## Comparison of volume per atom and band gap across crystals that contain sulfur

For 11 crystals that contain sulfur, we calculated the volume per atom and band gap with PBEsol in VASP, and the results are collected below.

\begin{tabular}{lrrr}
\hline
crystal & structure & volume per atom (Å³) & band gap (eV) \\
\hline
Rb2ZnSeSO6 & R-3m & 15.2 & 3.80 \\
Al2Cu3S6 & R3 & 18.7 & 0.00 \\
CaTi2S4 & I4\_1/amd & 18.8 & 0.00 \\
LiNbS3 & R-3 & 18.9 & 0.88 \\
Pd3Pb2S2 & R-3m & 20.1 & 0.00 \\
GaCdCuS3 & Cm & 20.3 & 0.35 \\
MgCd2HgS4 & P3m1 & 24.4 & 0.75 \\
Sn2TeSeS2 & Pm & 25.8 & 0.00 \\
SrPbS2 & R-3m & 26.4 & 1.65 \\
Ba2GeSe2S2 & P2\_1/m & 28.1 & 1.56 \\
Cd3HgTe2S2 & Cm & 29.4 & 0.00 \\
\hline
\end{tabular}

In this set, Rb2ZnSeSO6 has the smallest volume per atom, at 15.2 Å³, and Cd3HgTe2S2 the largest volume per atom, at 29.4 Å³. Set against each other, the band gap and the volume per atom of these crystals show no clear connection.